For 9 crystals that contain titanium we computed the formation energy, effective hole mass and mean nearest-neighbour distance with PBE in VASP, and the results are collected in the table.

```
crystal      structure  formation energy (eV/atom)  hole mass (mₑ)  mean nearest-neighbour distance (Å)
ZrHfTiSiO8       I-4m2                     -3.1846           4.500                                 1.79
TiSiO4            Cmmm                     -2.7760           1.895                                 1.84
Zr2TiSiO8         Cmmm                     -3.0067           2.064                                 1.90
ZrTi3O8           Cmmm                     -3.1137           2.761                                 1.98
HfTi3O8           P2/m                     -3.1425           2.342                                 1.99
Ti3Bi4O12         C2/m                     -2.0927           1.671                                 2.00
TiSnPb2O6         Amm2                     -1.8486           0.626                                 2.05
Ti2Pt2SeS7          Cm                     -0.7665           1.410                                 2.36
MgTi2Hg3Se8         C2                     -0.6215           1.140                                 2.49
```

A lower formation energy is usually found in the crystals with a larger effective hole mass, although not in every case. An example that breaks the trend is ZrTi3O8, which has a larger effective hole mass than HfTi3O8 (2.761 mₑ and 2.342 mₑ) but a formation energy that is higher (-3.1137 eV/atom and -3.1425 eV/atom). Averaged over the 3 crystals that contain zirconium, the formation energy is -3.1017 eV/atom. For the remaining crystals the average is -1.8746 eV/atom. The formation energy spans the range from -3.1846 eV/atom for ZrHfTiSiO8 to -0.6215 eV/atom for MgTi2Hg3Se8.